Crystals with the half-Heusler structure that contain tin, with longitudinal speed of sound, bulk modulus, lattice parameter a and Drude plasma energy

Calculated longitudinal speed of sound, bulk modulus, lattice parameter a and Drude plasma energy are tabulated for 6 crystals with the half-Heusler structure that contain tin. Calculations were done with PBEsol in the unnamed code.

| crystal | longitudinal speed of sound (km/s) | bulk modulus (GPa) | a (Å) | Drude plasma energy (eV) |
|---|---|---|---|---|
| InCuSn | 3.69 | 72.75 | 6.32 | 7.8 |
| CuAgSn | 3.81 | 93.30 | 6.08 | 8.3 |
| MgZnSn | 4.06 | 55.09 | 6.36 | 4.9 |
| MgAgSn | 3.94 | 64.13 | 6.45 | 6.7 |
| InNiSn | 4.26 | 94.11 | 6.14 | 6.8 |
| InAuSn | 3.14 | 75.25 | 6.60 | 6.7 |

A larger lattice parameter a mostly goes with a lower Drude plasma energy here. Against this trend, the Drude plasma energy of InAuSn (6.7 eV) is higher than that of MgZnSn (4.9 eV), even though the lattice parameter a of InAuSn (6.60 Å) is larger than that of MgZnSn (6.36 Å). The Drude plasma energy ranges from 4.9 eV for MgZnSn to 8.3 eV for CuAgSn.